Collected here are 10 crystals that contain iron together with their formation energy, maximum atomic spin moment and mean nearest-neighbour distance, as calculated in the unnamed code with r2SCAN+rVV10. Whether each of these crystals can be made is not something these calculations can decide, and some of them have so far existed only on paper.

| crystal | structure | formation energy (eV/atom) | max. spin moment of an atom (μB) | mean nearest-neighbour distance (Å) |
|---|---|---|---|---|
| Fe7Ni2 | P-31m | 0.037 | 2.94 | 2.4835 |
| Al2InFe3Co6 | Immm | -0.252 | 2.99 | 2.4314 |
| FeCo3Ge | Cmcm | -0.159 | 3.04 | 2.4382 |
| Fe2Ni | antifluorite | 0.431 | 3.06 | 2.3623 |
| Fe3Pt | Cu3Au type | -0.147 | 3.08 | 2.6380 |
| ZnFeC2O6 | R-3 | -1.536 | 3.47 | 1.4504 |
| Fe2NiPt5 | I4/mmm | -0.279 | 3.52 | 2.6959 |
| ScFeBi2O6 | R3 | -2.055 | 3.87 | 2.0555 |
| La2AlFeO6 | Fm-3m | -3.224 | 3.90 | 2.0503 |
| La2ScFeO6 | R-3 | -3.342 | 3.92 | 2.0909 |

Of the crystals in the table, La2ScFeO6 has the largest maximum atomic spin moment, at 3.92 μB, while Fe7Ni2 has the smallest, at 2.94 μB. The maximum atomic spin moment and the formation energy largely run against each other: a larger maximum atomic spin moment usually comes with a lower formation energy. Not every pair fits, however. Compared with Al2InFe3Co6, Fe2Ni has the larger maximum atomic spin moment, 3.06 μB against 2.99 μB, and still its formation energy of 0.431 eV/atom is higher than the -0.252 eV/atom of Al2InFe3Co6. Averaged over the 4 crystals that contain oxygen, the maximum atomic spin moment comes to 3.79 μB. For the remaining crystals the mean is 3.10 μB.